For 9 point defects in crystals that contain sulfur the table gives maximum gap near the Fermi level and distance to the site's neighbours. The numbers were calculated with r2SCAN+rVV10, run in the unnamed code.

| crystal | crystal structure | defect | max. gap near the Fermi level (eV) | mean distance to neighbours (Å) |
|---|---|---|---|---|
| Ga3Se2S | P3m1 | P-doped, cell of 36 atoms | 0.9 | 2.326 |
| CuInS2 | P-4m2 | Zn-doped, cell of 32 atoms | 0.5 | 2.336 |
| HfS2 | CdI2 type | Ni-doped, cell of 27 atoms | 0.5 | 2.342 |
| CdAg2SiS4 | Pmn2_1 | Zn-doped, cell of 32 atoms | 1.6 | 2.352 |
| SnS2 | Fd-3m | As-doped, cell of 24 atoms | 0.3 | 2.501 |
| BaYCuS3 | Cmcm | Ag-doped, cell of 36 atoms | 1.4 | 2.519 |
| Cu2ZnSnS4 | I-4 | Ge-doped, cell of 32 atoms | 0.3 | 2.564 |
| BeCd3Se2S2 | Cmm2 | In-doped, cell of 32 atoms | 1.4 | 2.621 |
| Sn2SeS | Pmn2_1 | Br-doped, cell of 32 atoms | 0.7 | 3.015 |

The distance to the site's neighbours spans from P-doped Ga3Se2S, at 2.326 Å, to Br-doped Sn2SeS, at 3.015 Å. In this table, distance to the site's neighbours and maximum gap near the Fermi level show no clear relation. Same distance to the site's neighbours roughly, 2.342 Å for Ni-doped HfS2 and 2.352 Å for Zn-doped CdAg2SiS4, but a clear gap in maximum gap near the Fermi level, 0.5 eV against 1.6 eV.